**Point defects in crystals that contain barium: gap between filled and empty levels and distance to the site's neighbours**

I calculated the gap between filled and empty levels and distance to the site's neighbours of 8 point defects in crystals that contain barium with r2SCAN, using the unnamed code, and the table lists the results.

```json
[
  {"crystal": "BaSn2PbO6", "crystal structure": "Amm2", "defect": "16.7% F", "gap between filled and empty levels (eV)": 0.000, "mean distance to neighbours (Å)": 2.3617},
  {"crystal": "BaZrO3", "crystal structure": "cubic perovskite", "defect": "16.7% P", "gap between filled and empty levels (eV)": 0.000, "mean distance to neighbours (Å)": 2.6060},
  {"crystal": "BaYAgTe3", "crystal structure": "Cmcm", "defect": "Cs-doped, cell of 36 atoms", "gap between filled and empty levels (eV)": 0.000, "mean distance to neighbours (Å)": 3.7839},
  {"crystal": "BaLa2PdO5", "crystal structure": "P4/mbm", "defect": "Cl-doped, cell of 36 atoms", "gap between filled and empty levels (eV)": 0.906, "mean distance to neighbours (Å)": 2.3272},
  {"crystal": "BaSrCa2Sb2O", "crystal structure": "I4mm", "defect": "As-doped, cell of 35 atoms", "gap between filled and empty levels (eV)": 0.000, "mean distance to neighbours (Å)": 2.7578},
  {"crystal": "BaAl2Se2S2", "crystal structure": "Cccm", "defect": "O-doped, cell of 28 atoms", "gap between filled and empty levels (eV)": 3.754, "mean distance to neighbours (Å)": 1.7749},
  {"crystal": "Ba2MgAs2", "crystal structure": "Cmc2_1", "defect": "Cs-doped, cell of 30 atoms", "gap between filled and empty levels (eV)": 0.000, "mean distance to neighbours (Å)": 3.5213},
  {"crystal": "BaWO4", "crystal structure": "I4_1/a", "defect": "Rb-doped, cell of 24 atoms", "gap between filled and empty levels (eV)": 0.000, "mean distance to neighbours (Å)": 2.8644}
]
```

Where one crystal has a larger distance to the site's neighbours than another, its gap between filled and empty levels is usually smaller. I find the largest distance to the site's neighbours for Cs-doped BaYAgTe3 and the smallest for O-doped BaAl2Se2S2, at 3.7839 Å and 1.7749 Å respectively.